## Worked example: maximum gap near the Fermi level and maximum atomic spin moment of point defects in crystals that contain carbon

The values in the table are not measured but calculated: maximum gap near the Fermi level and maximum atomic spin moment for 15 point defects in crystals that contain carbon, obtained with HSE06@PBE in GPAW 26.7.0. A relaxation with PBEsol preceded these calculations and provided the crystal structures.

\begin{tabular}{lrrrr}
\hline
crystal & crystal structure & defect & max. gap near the Fermi level (eV) & max. spin moment of an atom (μB) \\
\hline
MgCO3 & R-3c & H-doped, cell of 30 atoms & 4.6 & 0.2 \\
Na2CO3 & C2/m & 12.5\% B & 4.6 & 0.2 \\
Si2CN4 & Aea2 & Si vacancy, cell of 27 atoms & 4.0 & 0.3 \\
CaH2CClO3 & C2/m & Li interstitial, cell of 33 atoms & 3.8 & 0.1 \\
CO2 & Ima2 & 4.17\% P & 3.1 & 0.4 \\
RbC2N3 & Pbcm & N interstitial, cell of 25 atoms & 3.0 & 0.1 \\
CsCN & Amm2 & C-on-N antisite, cell of 36 atoms & 2.9 & 0.2 \\
KSrCO3F & P-6m2 & P-doped, cell of 42 atoms & 2.2 & 0.3 \\
GeSiC2 & P3m1 & H interstitial, cell of 37 atoms & 2.1 & 0.1 \\
LaCO & C2/m & B-doped, cell of 24 atoms & 1.9 & 0.1 \\
CsRbB2C14 & Imm2 & B vacancy, cell of 35 atoms & 1.6 & 0.3 \\
SiC & wurtzite & H interstitial, cell of 49 atoms & 1.5 & 0.2 \\
CsBC7 & Amm2 & B vacancy, cell of 35 atoms & 1.3 & 0.2 \\
Si4SnC5 & P3m1 & C interstitial, cell of 31 atoms & 1.2 & 0.2 \\
AlInTeC & R3m & In vacancy, cell of 27 atoms & 1.1 & 0.2 \\
\hline
\end{tabular}

Of the crystals in the table, 6 contain oxygen. Their mean maximum gap near the Fermi level is 3.4 eV, compared with 2.1 eV for all the others. For this set, the maximum gap near the Fermi level and the maximum atomic spin moment appear to be unrelated.